## Band gaps across crystals of space group R3c

For 9 crystals of space group R3c I calculated the band gaps with WC, using FLEUR, and collected the results below. Before these calculations, the structures had been relaxed with PBEsol. The mean atomic mass is simply taken from each formula and isn't part of the calculated results.

```
crystal  mean atomic mass (u)  band gap (eV)
ScAlO3                  23.99           4.71
LiNbO3                  29.57           3.48
ScInO3                  41.55           2.82
GaInO3                  46.51           1.67
Au3AsS3                108.86           1.17
Ag3AsS3                 70.67           0.80
NbCuO3                  40.89           0.54
GaInS3                  56.14           0.31
RuBiO3                  71.61           0.00
```

On the whole, band gap goes down as mean atomic mass goes up: where the mean atomic mass is higher, the band gap tends to be smaller. Compare Au3AsS3 and GaInS3: Au3AsS3 has a mean atomic mass of 108.86 u and GaInS3 one of 56.14 u, so Au3AsS3 has the higher mean atomic mass. Its band gap is larger, though: 1.17 eV for Au3AsS3, 0.31 eV for GaInS3. GaInO3 and NbCuO3 are another exception: GaInO3 has the higher mean atomic mass (46.51 u against 40.89 u), yet its band gap is larger (1.67 eV against 0.54 eV). Of all the crystals here, RuBiO3 has the smallest band gap, 0.00 eV, and ScAlO3 the largest, 4.71 eV. Measured band gaps are usually larger than those calculated with WC.